Calculated elastic constant C11, density and volume per atom for crystals of space group P3m1

We calculated the elastic constant C11, density and volume per atom of 15 crystals of space group P3m1 with PET-OMat-S, using UPET. The table collects the results.

| crystal | C11 (GPa) | density (g/cm³) | volume per atom (Å³) |
|---|---|---|---|
| Li3Cu3AsP | 122.6 | 4.77 | 13.821 |
| Ga3AsN4 | 255.3 | 5.49 | 12.869 |
| BSbP2 | 139.6 | 4.25 | 19.014 |
| Al3CoNiAg | 236.4 | 6.35 | 13.350 |
| Si6Ge7Pb2C | 92.4 | 5.04 | 22.721 |
| Co7Au2Sn3 | 205.1 | 10.84 | 14.835 |
| Ti3V5C4 | 183.9 | 5.32 | 11.610 |
| Mg2Cd2TeS3 | 67.2 | 3.83 | 26.955 |
| NaAsTeSe | 27.1 | 3.64 | 34.682 |
| AlIn5P6 | 110.9 | 4.28 | 25.442 |
| Zn3Hg3SeS5 | 81.6 | 5.98 | 24.016 |
| AlGaSbP3 | 97.5 | 3.59 | 24.000 |
| RuW3N4 | 324.0 | 12.50 | 11.766 |
| MgPbTeSe | 38.5 | 4.84 | 37.564 |
| In4SbAs3 | 72.5 | 5.33 | 31.394 |

Crystals with a larger volume per atom mostly have a lower elastic constant C11. Compare Ga3AsN4 and Ti3V5C4. The volume per atom of Ga3AsN4 is larger, 12.869 Å³ against 11.610 Å³, but its elastic constant C11 is higher: 255.3 GPa against 183.9 GPa.

A further exception is AlIn5P6 compared with Si6Ge7Pb2C. By volume per atom, AlIn5P6 comes out ahead with 25.442 Å³ against 22.721 Å³. Its elastic constant C11 is nonetheless higher, 110.9 GPa against 92.4 GPa. Split the table: 3 crystals contain tellurium. Their mean elastic constant C11 is 44.3 GPa, against 160.2 GPa for the rest.